**Calculated band gap and ionisation energy in films with (11-20) faces**

The table lists band gap and ionisation energy for 12 films with (11-20) faces. All values were calculated with r2SCAN+rVV10 in VASP. These calculations start from structures relaxed with PBE.

```
crystal            crystal structure                   film  band gap (eV)  ionisation energy (eV)
Zr2Rh2BiSb(11-20)                R3m                  9.0 Å            0.3                   4.131
Al4InAs2P3(11-20)                R3m                  6.0 Å            0.7                   5.678
Ga5Sb3As2(11-20)                 R3m                  8.5 Å            0.9                   4.933
AlGaAsN(11-20)                   R3m                  7.1 Å            1.1                   5.091
Ge3Sn(11-20)                     R3m        6.4 Å, H-capped            1.2                   4.820
GaAlN2(11-20)                   P3m1                  4.8 Å            1.9                   5.688
GaP(11-20)                         –  8 Å, P at the surface            2.0                   5.812
MgZrN2(11-20)                   R-3m                  6.4 Å            2.0                   4.167
AlGa2N3(11-20)                  P3m1                  9.5 Å            2.1                   5.948
MgZnTe2(11-20)                  P3m1                 11.2 Å            2.5                   5.804
Zn4TeSe2S(11-20)                P3m1                  4.1 Å            3.2                   6.218
CsBiF6(11-20)                    R-3                  4.1 Å            3.7                   9.870
```

Of the crystals in the table, CsBiF6(11-20) has the highest ionisation energy, at 9.870 eV. The lowest ionisation energy belongs to Zr2Rh2BiSb(11-20), at 4.131 eV. The table shows a tendency. As the band gap grows, the ionisation energy mostly grows as well. One exception is MgZrN2(11-20). Its band gap of 2.0 eV exceeds the 0.7 eV of Al4InAs2P3(11-20). Its ionisation energy, 4.167 eV, is nevertheless lower than the 5.678 eV of Al4InAs2P3(11-20).